The table lists the band gap and mean nearest-neighbour distance of 12 sheets that contain tellurium, calculated with PBE+D3 in SIESTA.

```
crystal                          form  band gap (eV)  mean nearest-neighbour distance (Å)
Bi2Te2Se      turned 180°, Te over Te           0.75                                 3.08
InBi2SbTe6                   2 layers           0.24                                 3.06
BiSbTe2Se                single layer           0.85                                 3.01
GeSnSb4Te8               single layer           0.22                                 3.01
Sb2Te3                   single layer           0.79                                 2.96
Bi2Sb2Te3Se3             single layer           0.79                                 2.94
Sb4Te5Se                 single layer           0.83                                 2.91
BiSb3Te3Se3              single layer           0.79                                 2.91
Sb2TeSeS                 single layer           0.95                                 2.90
Sb2Te2Se                 single layer           0.91                                 2.87
Sb2TeSe2                 single layer           0.80                                 2.80
GaInTe2                  single layer           1.29                                 2.72
```

Bi2Te2Se has the largest mean nearest-neighbour distance in the table (3.08 Å), and GaInTe2 has the smallest mean nearest-neighbour distance (2.72 Å). For most crystals, the larger the mean nearest-neighbour distance, the smaller the band gap. The trend does not always hold. BiSbTe2Se has a larger mean nearest-neighbour distance than BiSb3Te3Se3 (3.01 Å against 2.91 Å), yet its band gap is larger: 0.85 eV compared with 0.79 eV.